# A table of mean nearest-neighbour distance, minimum optical phonon frequency and shear modulus for crystals of space group I4/mmm

This table covers 10 crystals of space group I4/mmm. For each, it gives the mean nearest-neighbour distance, minimum optical phonon frequency and shear modulus, calculated with PBE in the unnamed code.

<table>
<tr><th>crystal</th><th>mean nearest-neighbour distance (Å)</th><th>min. optical phonon at Γ (cm⁻¹)</th><th>shear modulus (GPa)</th></tr>
<tr><td>Sc4GaN5</td><td>2.198</td><td>-68.6</td><td>142.6</td></tr>
<tr><td>Fe4Co3Ni</td><td>2.459</td><td>113.2</td><td>65.1</td></tr>
<tr><td>Y2ScBN4</td><td>1.964</td><td>-487.8</td><td>80.9</td></tr>
<tr><td>LaC2</td><td>1.743</td><td>271.3</td><td>34.2</td></tr>
<tr><td>Sc4InN5</td><td>2.239</td><td>109.4</td><td>133.8</td></tr>
<tr><td>Sc2AlN3</td><td>2.101</td><td>69.3</td><td>155.1</td></tr>
<tr><td>Sc4AlN5</td><td>2.149</td><td>-90.8</td><td>155.3</td></tr>
<tr><td>Nb2S5</td><td>2.336</td><td>-48.3</td><td>17.7</td></tr>
<tr><td>Y2Sc3N5</td><td>2.254</td><td>44.1</td><td>133.9</td></tr>
<tr><td>Hf3CN2</td><td>2.273</td><td>125.2</td><td>180.1</td></tr>
</table>

The minimum optical phonon frequency does not follow the shear modulus in any clear way here. Along Sc4AlN5 155.3 GPa, Sc4GaN5 142.6 GPa, Sc4InN5 133.8 GPa, the shear modulus goes down at each step. The series differs in one element, which moves down its group. Negative entries in the table denote imaginary phonon frequencies. These indicate that the structure is not stable in this form.